# Band gaps of crystals that contain lead

We calculated the band gaps of 8 crystals that contain lead with HSEsol, running the calculations in VASP. The table gathers the results. Before these calculations, the crystal structures had been relaxed with a different method, PBE. The mean atomic mass was not calculated in the usual sense. You can get it from the formula alone.

| crystal | structure | mean atomic mass (u) | band gap (eV) |
|---|---|---|---|
| ZnPb2Te2S | P3m1 | 128 | 1.46 |
| Ba3Ti2PbO9 | Amm2 | 57 | 2.35 |
| ScTaPb2O6 | Amm2 | 74 | 3.87 |
| ZnPbSeS | Pmm2 | 96 | 0.61 |
| PbTiO3 | Amm2 | 61 | 3.31 |
| Cs2SnPbI6 | P4/m | 135 | 1.53 |
| Zn2PbSeS2 | P3m1 | 80 | 0.81 |
| SnPbO3 | P4mm | 75 | 2.26 |

For band gap, the table runs from 0.61 eV for ZnPbSeS up to 3.87 eV for ScTaPb2O6. A crystal with a higher mean atomic mass will, more often than not, have a smaller band gap.

Not every pair follows this rule. ScTaPb2O6 has a higher mean atomic mass than Ba3Ti2PbO9 (74 u against 57 u), yet its band gap is larger: 3.87 eV against 2.35 eV. We can also point to Cs2SnPbI6 and ZnPbSeS as an exception. The values of mean atomic mass are 135 u and 96 u, so Cs2SnPbI6 has the higher mean atomic mass. Its band gap, though, is larger than that of ZnPbSeS, with 1.53 eV against 0.61 eV. ScTaPb2O6 and SnPbO3 have nearly the same mean atomic mass, 74 u and 75 u, but clearly different band gap: 3.87 eV against 2.26 eV. The 4 crystals that contain oxygen have a mean band gap of 2.95 eV. For the others the mean is 1.10 eV.